Crystals that contain selenium: band gap, formation energy, effective electron mass and mean nearest-neighbour distance

This page collects band gap, formation energy, effective electron mass and mean nearest-neighbour distance for 12 crystals that contain selenium. All values come from SCAN calculations in GPAW.

\begin{tabular}{lrrrrr}
\hline
crystal & structure & band gap (eV) & formation energy (eV/atom) & electron mass (mₑ) & mean nearest-neighbour distance (Å) \\
\hline
MgSn2SeS2 & I4/mmm & 0.70 & -0.7378 & 0.30 & 2.67 \\
MgPb2SeS2 & I4/mmm & 1.31 & -0.8741 & 0.28 & 2.71 \\
Zn4SeS3 & P-43m & 2.38 & -0.9254 & 0.18 & 2.35 \\
Zn4TeSeS2 & P-42m & 1.60 & -0.7624 & 0.16 & 2.40 \\
AlCuSe2 & I-42d & 1.46 & -0.7216 & 0.15 & 2.40 \\
PbSe & rock salt & 0.54 & -0.5691 & 0.14 & 3.08 \\
Zn4Te2SeS & P-42m & 1.39 & -0.6385 & 0.14 & 2.45 \\
Zn2TeSe & P3m1 & 0.95 & -0.6006 & 0.12 & 2.49 \\
Al2CuAuSe4 & I-4 & 0.97 & -0.6312 & 0.12 & 2.43 \\
Zn3TeSe2 & I-4m2 & 1.51 & -0.6646 & 0.11 & 2.49 \\
Cd3TeSe2 & I-4m2 & 0.82 & -0.6161 & 0.08 & 2.68 \\
AlAuSe2 & I-42d & 0.47 & -0.5419 & 0.08 & 2.45 \\
\hline
\end{tabular}

As a rule, where the effective electron mass is larger, the formation energy is lower. Compare PbSe with Zn3TeSe2: PbSe has the larger effective electron mass, 0.14 mₑ against 0.11 mₑ, while its formation energy of −0.5691 eV/atom is higher than the −0.6646 eV/atom of Zn3TeSe2. For the 5 crystals that contain sulfur, the mean effective electron mass is 0.21 mₑ. For all others it is 0.11 mₑ.